# Table of mean nearest-neighbour distance and band gap across crystals that contain lead

The following table gives calculated mean nearest-neighbour distance and band gap for 11 crystals that contain lead. The calculations used revPBE and were carried out in the unnamed code. The mean atomic mass is listed for reference only. It is taken from the formula and was not calculated.

| crystal | structure | mean nearest-neighbour distance (Å) | mean atomic mass (u) | band gap (eV) |
|---|---|---|---|---|
| BaHf2PbO6 | P4/mmm | 2.28 | 79.8 | 3.38 |
| BaTaAlPbO6 | F-43m | 2.16 | 64.8 | 3.38 |
| BaZrHfPbO6 | Pmmm | 2.28 | 71.0 | 3.34 |
| BaZr2PbO6 | P4/mmm | 2.29 | 62.3 | 3.31 |
| TaAlPb2O6 | Fm-3m | 2.14 | 71.8 | 2.80 |
| Zr2Pb3O7 | I4/mmm | 2.23 | 76.3 | 2.17 |
| Ba4Zr2SnPbO12 | I4/mmm | 2.29 | 62.5 | 0.83 |
| ZnPb3 | Fm-3m | 3.37 | 171.7 | 0.00 |
| ZnPb3 | P6_3/mmc | 3.40 | 171.7 | 0.00 |
| Ba2PbBiO6 | C2/m | 2.32 | 78.7 | 0.00 |
| Ba2PbBiS6 | C2/m | 2.82 | 88.3 | 0.00 |

The mean nearest-neighbour distance spans a range from 2.14 Å for TaAlPb2O6 up to 3.40 Å for ZnPb3 (P6_3/mmc). Sorting by mean nearest-neighbour distance and by band gap gives broadly opposite orders, since crystals with a larger mean nearest-neighbour distance tend to have a smaller band gap. A counterexample: BaHf2PbO6 (mean nearest-neighbour distance 2.28 Å, band gap 3.38 eV) and TaAlPb2O6 (mean nearest-neighbour distance 2.14 Å, band gap 2.80 eV). The mean nearest-neighbour distance of BaHf2PbO6 is larger, yet its band gap is larger. BaZr2PbO6 and Zr2Pb3O7 are a further exception. The mean nearest-neighbour distance is larger for BaZr2PbO6 (2.29 Å) than for Zr2Pb3O7 (2.23 Å), but the band gap does not follow, since 3.31 eV for BaZr2PbO6 is larger than 2.17 eV for Zr2Pb3O7. Compare BaZr2PbO6 (mean nearest-neighbour distance 2.29 Å) with Ba2PbBiO6 (mean nearest-neighbour distance 2.32 Å). The mean nearest-neighbour distance is nearly the same, yet the band gap is 3.31 eV in one case and 0.00 eV in the other.